The values in this table come from SevenNet-l3i5 calculations in SevenNet and cover the density, elastic constant C12, transverse speed of sound and Poisson's ratio of 11 crystals that contain manganese.

```
crystal	structure	density (g/cm³)	C12 (GPa)	transverse speed of sound (km/s)	Poisson's ratio
Mg2MnZnO4	P4mm	4.72	72.1	3.7	0.2898
MnCu3	Cu3Au type	8.11	116.3	2.2	0.3605
Mn2HgIr4Ge	R-3m	16.16	187.3	1.4	0.3972
MnCoNi3Pd3	P-4m2	9.75	146.0	2.6	0.3358
MnSi	CsCl type	6.16	140.7	3.2	0.3282
Ti2MnFe	P4/mmm	6.55	169.4	2.8	0.3933
ZrTiMn2O6	R3	4.78	136.3	3.2	0.3487
MnCo4Ni3	P-4m2	8.73	133.8	3.2	0.2682
V2Mn	CdI2 type	6.88	161.7	3.0	0.3424
MnPt3	Cu3Au type	17.46	180.0	2.2	0.3296
MnGaInO4	R3m	5.70	102.2	2.6	0.3662
```

Crystals with a higher density mostly have a higher elastic constant C12 as well. Counter to this tendency, the elastic constant C12 of MnCu3 (116.3 GPa) is lower than that of MnSi (140.7 GPa), even though the density of MnCu3 is higher (8.11 g/cm³ vs 6.16 g/cm³).